Films that contain antimony: electron affinity and band gap

For 6 films that contain antimony I have computed the electron affinity and band gap with PBE+D3, using VASP 6.6.1. The results are collected in the table below. Before these calculations, I relaxed the structures with a different method, PBE.

| crystal | crystal structure | film | electron affinity (eV) | band gap (eV) |
|---|---|---|---|---|
| GaInSbAs(11-20) | P3m1 | 4.4 Å | 3.72 | 1.479 |
| InSb(110) | zinc blende | 9.4 Å | 3.87 | 0.705 |
| Ga2SbAs(11-20) | R3m | 8.5 Å | 3.97 | 0.756 |
| Al5Ga5In5Sb6As9(010) | – | 10 Å, Sb at the surface | 4.08 | 0.274 |
| Al3InSb2P2(010) | Cm | 10.6 Å | 4.29 | 0.850 |
| CdSbS2Cl(001) | Pnma | 19.2 Å | 4.50 | 0.906 |

The band gap gives little indication of the electron affinity here. The two do not appear to be related in any clear way.